# Values of density, band gap and formation energy in crystals that contain antimony

This table covers 10 crystals that contain antimony. Their density, band gap and formation energy were obtained from calculations with MS2 in VASP 6.6.1. Mean atomic masses in the table follow from the formulas and are not outputs of the calculations.

```json
[
  {"crystal": "K5NaSb2 (P3m1)", "mean atomic mass (u)": 57.8, "density (g/cm³)": 2.35, "band gap (eV)": 0.661, "formation energy (eV/atom)": -0.395},
  {"crystal": "Al3InSb4 (P-43m)", "mean atomic mass (u)": 85.4, "density (g/cm³)": 4.63, "band gap (eV)": 1.192, "formation energy (eV/atom)": -0.180},
  {"crystal": "AlIn3Sb4 (P-43m)", "mean atomic mass (u)": 107.3, "density (g/cm³)": 5.37, "band gap (eV)": 0.502, "formation energy (eV/atom)": -0.109},
  {"crystal": "Ta6SnSb (Pm-3)", "mean atomic mass (u)": 165.8, "density (g/cm³)": 15.23, "band gap (eV)": 0.000, "formation energy (eV/atom)": -0.154},
  {"crystal": "Al3GaSb2As2 (Pm)", "mean atomic mass (u)": 68.0, "density (g/cm³)": 4.38, "band gap (eV)": 1.055, "formation energy (eV/atom)": -0.353},
  {"crystal": "AlGaSbAs (I2_12_12_1)", "mean atomic mass (u)": 73.3, "density (g/cm³)": 4.75, "band gap (eV)": 1.034, "formation energy (eV/atom)": -0.306},
  {"crystal": "Si3Sb4 (Fd-3m)", "mean atomic mass (u)": 81.6, "density (g/cm³)": 5.33, "band gap (eV)": 0.000, "formation energy (eV/atom)": 0.470},
  {"crystal": "K2NaSb (P6_3mc)", "mean atomic mass (u)": 55.7, "density (g/cm³)": 2.38, "band gap (eV)": 0.655, "formation energy (eV/atom)": -0.383},
  {"crystal": "GaInSbAs (Pmm2)", "mean atomic mass (u)": 95.3, "density (g/cm³)": 5.59, "band gap (eV)": 0.000, "formation energy (eV/atom)": -0.150},
  {"crystal": "AlGa2Sb2As (Imm2)", "mean atomic mass (u)": 80.8, "density (g/cm³)": 5.06, "band gap (eV)": 0.541, "formation energy (eV/atom)": -0.225}
]
```

On the whole, the density increases with the formation energy, though the trend admits exceptions. Take Si3Sb4 and Ta6SnSb. The formation energy of Si3Sb4 is higher, 0.470 eV/atom against -0.154 eV/atom, but its density, 5.33 g/cm³, is lower than that of Ta6SnSb, 15.23 g/cm³.